# Crystals that contain silicon: shear modulus and mean nearest-neighbour distance

We take 11 crystals that contain silicon and compare their shear modulus and mean nearest-neighbour distance, calculated with PBEsol using VASP.

```
crystal      structure  shear modulus (GPa)  mean nearest-neighbour distance (Å)
Si3GeSn2          Imm2                   42                                 2.47
FeSi         NiAs type                  140                                 2.33
Ti4Pt4Si3Ge      P-43m                   72                                 2.53
Si2GeC           I-42d                   97                                 2.04
Ag2HgSiTe4       I-42m                   15                                 2.63
HfSi2GeO8         Cmm2                  148                                 1.82
SiC3              Imm2                  261                                 1.62
CoPdSi4         P4/mmm                   53                                 2.34
Si2GeSnO8         C2/m                  146                                 1.82
YSi               Cmcm                   68                                 2.70
NbSi3C4           P3m1                  104                                 1.92
```

Mean nearest-neighbour distance and shear modulus roughly move against each other: where the mean nearest-neighbour distance is larger, the shear modulus is mostly lower. The trend fails for Ti4Pt4Si3Ge and CoPdSi4. Ti4Pt4Si3Ge leads in mean nearest-neighbour distance, 2.53 Å to 2.34 Å, and yet its shear modulus of 72 GPa is higher than the 53 GPa of CoPdSi4. The highest shear modulus belongs to SiC3, at 261 GPa, and the lowest shear modulus to Ag2HgSiTe4, at 15 GPa. For the 3 crystals that contain carbon, the mean shear modulus comes to 154 GPa. The others average 86 GPa.